The entries in the table are the lattice parameter b, density and lattice parameter a of 6 crystals of space group Pmm2, computed with PBE+SOC in SIESTA. The mean atomic mass in the table is not a result of the calculations but follows directly from the chemical formula.

```
crystal   b (Å)  density (g/cm³)   a (Å)  mean atomic mass (u)
CaZnAsI    4.88            3.539  4.3901                 76.82
CaCdAsI    5.00            3.718  4.6665                 88.58
HgSnTeSe   5.86            7.308  4.4752                131.47
CaMgAsCl   5.35            2.931  4.2936                 43.69
CaMgAsI    4.80            2.928  4.5552                 66.55
CaHgAsI    5.10            4.593  4.7355                110.62
```

The density ranges from 2.928 g/cm³ for CaMgAsI to 7.308 g/cm³ for HgSnTeSe. Crystals with a higher mean atomic mass tend to have a higher density as well, although the trend is not without exceptions. CaMgAsI and CaMgAsCl go against this trend. CaMgAsI has the higher mean atomic mass of the two (66.55 u against 43.69 u), yet its density, 2.928 g/cm³, is lower than that of CaMgAsCl, 2.931 g/cm³. Density follows directly from two quantities: the mean atomic mass and the volume per atom. Dividing the first, in u, by the second, in Å³, and multiplying by 1.6605 gives the density in g/cm³. Only one element differs between the members of the series CaZnAsI 3.539 g/cm³, CaCdAsI 3.718 g/cm³, CaHgAsI 4.593 g/cm³, moving down a group, and the density increases throughout.